This table covers 6 crystals of space group P-6m2. The columns give minimum optical phonon frequency, maximum zone-centre phonon frequency without LO shift, volume per atom and formation energy, calculated with SevenNet-0 using SevenNet.

| crystal | min. optical phonon at Γ (cm⁻¹) | max. phonon at Γ, no LO shift (cm⁻¹) | volume per atom (Å³) | formation energy (eV/atom) |
|---|---|---|---|---|
| KSrSiO3F | −118.7 | 1079.84 | 18.98 | −2.676 |
| Nb3MoN4 | 63.8 | 576.94 | 10.81 | −0.781 |
| Sc2CO | 200.5 | 509.99 | 14.51 | −1.769 |
| CaNi4Si2Pb | 51.3 | 359.83 | 16.38 | −0.374 |
| Zn5Co3Ru2 | 15.0 | 291.21 | 13.38 | 0.049 |
| Gd2GaAu2As | −41.8 | 176.97 | 22.08 | −0.920 |

Gd2GaAu2As has the largest volume per atom in the table, at 22.08 Å³. Nb3MoN4 has the smallest, at 10.81 Å³. Sorting by the volume per atom roughly sorts the crystals by the minimum optical phonon frequency in reverse. Sc2CO and Nb3MoN4 go against the tendency. The volume per atom is larger for Sc2CO, at 14.51 Å³ against 10.81 Å³. Its minimum optical phonon frequency is still higher, at 200.5 cm⁻¹ against 63.8 cm⁻¹.

Some entries in the phonon table are negative. These are imaginary frequencies, listed with a minus sign. They show that the structure is unstable as given.